## Minimum optical phonon frequency and refractive index of crystals of space group I-4

This table covers 11 crystals of space group I-4. Their minimum optical phonon frequency and refractive index were calculated with PBEsol using the unnamed plane-wave code.

```json
[
  {"crystal": "GaPO4", "min. optical phonon at Γ (cm⁻¹)": 131.56, "long-wavelength refractive index": 1.578},
  {"crystal": "ZrHfGe2O8", "min. optical phonon at Γ (cm⁻¹)": 148.02, "long-wavelength refractive index": 2.205},
  {"crystal": "NaGaSnS4", "min. optical phonon at Γ (cm⁻¹)": 79.18, "long-wavelength refractive index": 2.262},
  {"crystal": "Zr2GeSnO8", "min. optical phonon at Γ (cm⁻¹)": 52.15, "long-wavelength refractive index": 2.265},
  {"crystal": "YV2InO8", "min. optical phonon at Γ (cm⁻¹)": 130.69, "long-wavelength refractive index": 2.350},
  {"crystal": "Zn2GaPN4", "min. optical phonon at Γ (cm⁻¹)": 169.08, "long-wavelength refractive index": 2.360},
  {"crystal": "YV2AlO8", "min. optical phonon at Γ (cm⁻¹)": -151.08, "long-wavelength refractive index": 2.375},
  {"crystal": "YV2GaO8", "min. optical phonon at Γ (cm⁻¹)": -61.31, "long-wavelength refractive index": 2.452},
  {"crystal": "ScAl2InN4", "min. optical phonon at Γ (cm⁻¹)": 185.34, "long-wavelength refractive index": 2.454},
  {"crystal": "MgAlGaSe4", "min. optical phonon at Γ (cm⁻¹)": 77.00, "long-wavelength refractive index": 2.495},
  {"crystal": "Zn4BeSe5", "min. optical phonon at Γ (cm⁻¹)": 79.51, "long-wavelength refractive index": 2.665}
]
```

No clear relation between refractive index and minimum optical phonon frequency appears in this table. With each step down the group, the minimum optical phonon frequency increases: YV2AlO8 −151.08 cm⁻¹, YV2GaO8 −61.31 cm⁻¹, YV2InO8 130.69 cm⁻¹.

In the phonon table, a negative frequency denotes an imaginary mode. Such a mode shows that the structure is not stable in this form.